**Table of layer spacing and interlayer binding energy for sheets that contain selenium**

Here I have collected layer spacing and interlayer binding energy for 10 sheets that contain selenium. All values were calculated with PBE+D3(BJ), using VASP 6.6.1.

| crystal | form | layer spacing (Å) | binding energy of the two layers (J/m²) |
|---|---|---|---|
| InAuSe2 | turned 180°, Au over Se | 6.8445 | 0.35 |
| GaIn2Se4 | turned 180°, Se over Se | 14.0669 | 0.19 |
| TaSe2 | parallel, Se over Se | 6.8403 | 0.38 |
| Al2SeS | parallel, Se over S | 8.5747 | 0.19 |
| Ga2SeS | parallel, S over a hollow | 7.8578 | 0.29 |
| ScSbTe2Se | parallel, Se over Te | 10.6276 | 0.25 |
| MoSe2 | parallel, Se over Se | 7.0140 | 0.35 |
| SbAsTeSe2 | parallel, Se over As | 9.7676 | 0.37 |
| NbSe2 | turned 180°, Se over Se | 6.7497 | 0.40 |
| WSe2 | parallel, Se over Se | 7.0243 | 0.37 |

The largest layer spacing in the table belongs to GaIn2Se4 (14.0669 Å), the smallest to NbSe2 (6.7497 Å). There is a tendency for the interlayer binding energy to go down as the layer spacing goes up, with some exceptions. Compare SbAsTeSe2 and InAuSe2: layer spacing 9.7676 Å and 6.8445 Å, interlayer binding energy 0.37 J/m² and 0.35 J/m². Here the crystal with the larger layer spacing has the higher interlayer binding energy, against the trend.